Here we compare 13 crystals that contain scandium in terms of their volume per atom and shear modulus. The values were computed with r2SCAN, using GPAW 26.7.0.

```
crystal                volume per atom (Å³)  shear modulus (GPa)
Li3Sc (Cu3Au type)                   21.700                  7.3
ScCu (CsCl type)                     17.024                 43.1
ScAuSn (half-Heusler)                22.558                 50.7
ScS (rock salt)                      17.685                 59.0
ScBi (rock salt)                     27.160                 36.4
ScCo (CsCl type)                     14.945                 68.9
ScN (rock salt)                      11.380                169.5
Sc2ZnPd (Heusler)                    18.235                 41.7
ScNiBi (half-Heusler)                19.957                 61.5
ScTlSe2 (R-3m)                       26.093                 28.3
ScAg (CsCl type)                     19.949                 36.0
SrScGeH (P-6m2)                      21.000                 31.2
ScRu (CsCl type)                     16.346                 55.8
```

The volume per atom and the shear modulus broadly run against each other: where the volume per atom is larger, the shear modulus is usually lower. One exception is ScAuSn: its volume per atom of 22.558 Å³ is larger than that of ScAg (19.949 Å³), but its shear modulus, 50.7 GPa, is higher than the 36.0 GPa of ScAg.